Crystals that contain germanium: calculated band gap and effective electron mass

We calculated the band gap and effective electron mass of 12 crystals that contain germanium with SCAN, using GPAW 26.7.0, and the results are collected in the following table. The structures entering these calculations had been optimized with r2SCAN. The mean atomic mass was obtained from the formula and not from the calculations.

| crystal | band gap (eV) | electron mass (mₑ) | mean atomic mass (u) |
|---|---|---|---|
| CsGeI3 (cubic perovskite) | 0.55 | 0.092 | 117 |
| AlGeP (P3m1) | 0.96 | 0.350 | 44 |
| In2SiGeO7 (Cm) | 3.07 | 0.317 | 40 |
| Cs2GeH6 (Fm-3m) | 1.90 | 0.421 | 38 |
| Ge2N2O (Cmc2_1) | 3.31 | 0.313 | 38 |
| GeO2 (P6_222) | 3.85 | 0.384 | 35 |
| SiGe3N4O2 (P1) | 3.84 | 0.370 | 33 |
| MgGeO2 (R-3m) | 1.16 | 0.524 | 32 |
| MgGeN2 (R-3m) | 2.94 | 0.405 | 31 |
| SiGeN2O (Cc) | 4.46 | 0.422 | 29 |
| SiGeO4 (P1) | 5.07 | 0.581 | 27 |
| Si3GeN4O2 (P1) | 4.85 | 0.493 | 24 |

The effective electron mass is largest for SiGeO4 (0.581 mₑ) and smallest for CsGeI3 (0.092 mₑ). The data indicate an inverse tendency: where the effective electron mass is larger, the mean atomic mass is mostly lower. Not all crystals follow this pattern. The effective electron mass is larger for Cs2GeH6 (0.421 mₑ) than for SiGe3N4O2 (0.370 mₑ), whereas the mean atomic mass of Cs2GeH6 (38 u) is higher than that of SiGe3N4O2 (33 u). AlGeP and Ge2N2O likewise do not follow the tendency. With 0.350 mₑ, the effective electron mass of AlGeP is larger than the 0.313 mₑ of Ge2N2O, but its mean atomic mass (44 u) is higher than that of Ge2N2O (38 u).

Calculations of this kind do not establish whether all of these crystals can be made, and some of them exist only on paper.